The table lists the effective electron mass, effective hole mass and band gap of 10 crystals that contain scandium, calculated with r2SCAN in VASP 6.6.1. All calculations use structures relaxed beforehand with PBEsol. The mean atomic mass in the table follows from the formula and is not a calculated result.

| crystal | electron mass (mₑ) | hole mass (mₑ) | band gap (eV) | mean atomic mass (u) |
|---|---|---|---|---|
| ScInO3 (Cm) | 0.40 | 2.98 | 3.32 | 41.6 |
| ScZnInO4 (R3m) | 0.29 | 1.91 | 2.36 | 41.3 |
| ScBiO3 (R3m) | 0.48 | 1.65 | 3.29 | 60.4 |
| LaSc3O6 (P3m1) | 1.23 | 1.58 | 3.74 | 37.0 |
| Sc2Sn2O7 (Fd-3m) | 0.42 | 1.01 | 3.48 | 39.9 |
| La2ScAlO6 (I4/m) | 0.67 | 1.00 | 4.02 | 44.6 |
| Sc2O3 (R3m) | 0.85 | 0.99 | 3.45 | 27.6 |
| MgSc2S4 (spinel) | 0.56 | 0.59 | 2.00 | 34.6 |
| YSc3InN5 (Cm) | 0.39 | 0.58 | 1.12 | 40.9 |
| Sc6GaInN8 (C2/m) | 0.33 | 0.39 | 1.04 | 35.4 |

- Crystals with a larger band gap mostly have a larger effective electron mass as well.
- ScInO3 departs from this tendency: its band gap is larger than that of MgSc2S4 (3.32 eV against 2.00 eV), yet its effective electron mass is smaller (0.40 mₑ against 0.56 mₑ).
- A further exception is ScZnInO4. Compared with YSc3InN5, it shows a larger band gap (2.36 eV versus 1.12 eV) but an effective electron mass that is smaller (0.29 mₑ versus 0.39 mₑ).
- The largest band gap belongs to La2ScAlO6 (4.02 eV), the smallest to Sc6GaInN8 (1.04 eV).